Computed shear modulus, Poisson's ratio and volume per atom of crystals that contain bromine

For 12 crystals that contain bromine, shear modulus, Poisson's ratio and volume per atom were calculated with MACE-MPA-0+D3(BJ) in MACE 0.3.16. The table sums up what came out.

| crystal | structure | shear modulus (GPa) | Poisson's ratio | volume per atom (Å³) |
|---|---|---|---|---|
| Cs2Pb2Br5Cl | I4/mmm | 8.89 | 0.32 | 41.03 |
| K2PtIBr3 | Amm2 | 7.25 | 0.27 | 35.53 |
| CsRbSnBr6 | F-43m | 6.78 | 0.25 | 34.73 |
| Hf2BrN2Cl | R3m | 24.68 | 0.30 | 17.47 |
| ZrHfBr2Cl6 | P1 | 7.34 | 0.26 | 29.12 |
| InAgI2Br2 | P2/m | 8.27 | 0.30 | 31.47 |
| Mg2BrCl3 | C2/m | 11.85 | 0.25 | 23.45 |
| Ti2BrN2Cl | Pmm2 | 31.90 | 0.22 | 17.34 |
| NbSeSBr2 | C2/m | 20.66 | 0.25 | 24.03 |
| ZrHfBr8 | P2 | 7.12 | 0.24 | 32.00 |
| Bi2I3Br3 | Cm | 4.49 | 0.25 | 39.98 |
| AgAsBr4 | C2/m | 7.72 | 0.30 | 28.12 |

In most cases a larger volume per atom goes along with a lower shear modulus. Cs2Pb2Br5Cl and ZrHfBr8 are a case where it does not hold. Cs2Pb2Br5Cl has 41.03 Å³ for volume per atom and ZrHfBr8 has 32.00 Å³, yet the shear modulus of Cs2Pb2Br5Cl is higher, at 8.89 GPa against 7.12 GPa. The volume per atom is largest for Cs2Pb2Br5Cl, at 41.03 Å³, and smallest for Ti2BrN2Cl, at 17.34 Å³. The 3 crystals that contain iodine have a mean volume per atom of 35.66 Å³, against 27.48 Å³ for the rest.